**Table of elastic constant C44, shear modulus, bulk modulus and density for crystals that contain titanium**

For each of 11 crystals that contain titanium, the table gives elastic constant C44, shear modulus, bulk modulus and density. The values come from calculations with PET-OMat-S, carried out in UPET 0.3.1.

<table>
<tr><th>crystal</th><th>structure</th><th>C44 (GPa)</th><th>shear modulus (GPa)</th><th>bulk modulus (GPa)</th><th>density (g/cm³)</th></tr>
<tr><td>ZrTi2WC4</td><td>R-3m</td><td>193.94</td><td>179</td><td>261.3</td><td>7.96</td></tr>
<tr><td>Hf2Ti2CrC5</td><td>R-3m</td><td>163.94</td><td>152</td><td>231.1</td><td>8.68</td></tr>
<tr><td>Ti4BS2N</td><td>P-3m1</td><td>145.18</td><td>112</td><td>162.0</td><td>4.57</td></tr>
<tr><td>Ti4CN2</td><td>I4/mmm</td><td>129.58</td><td>132</td><td>215.6</td><td>4.94</td></tr>
<tr><td>HfTiSbP</td><td>P6_3mc</td><td>103.69</td><td>68</td><td>115.4</td><td>8.09</td></tr>
<tr><td>Ti2RuBiO6</td><td>R3</td><td>61.93</td><td>50</td><td>160.9</td><td>7.09</td></tr>
<tr><td>Ti3Rh2Mo</td><td>P4/mmm</td><td>50.75</td><td>52</td><td>177.9</td><td>8.09</td></tr>
<tr><td>CaTiGa4</td><td>P6/mmm</td><td>50.16</td><td>31</td><td>60.2</td><td>5.37</td></tr>
<tr><td>ZrHfTi2Mo8</td><td>P3m1</td><td>48.35</td><td>55</td><td>188.2</td><td>8.93</td></tr>
<tr><td>TiSn3S8</td><td>R-3m</td><td>24.30</td><td>25</td><td>37.6</td><td>3.90</td></tr>
<tr><td>TiAl2GaAs4</td><td>P-4m2</td><td>21.11</td><td>22</td><td>62.4</td><td>4.07</td></tr>
</table>

TiAl2GaAs4 has the lowest elastic constant C44 in the table, at 21.11 GPa. The highest elastic constant C44, 193.94 GPa, is found for ZrTi2WC4. A higher elastic constant C44 mostly goes with a higher shear modulus in this set. The tendency does not hold in every case. Compare Ti2RuBiO6 and ZrHfTi2Mo8: the former has the higher elastic constant C44 (61.93 GPa against 48.35 GPa), but its shear modulus is lower (50 GPa against 55 GPa).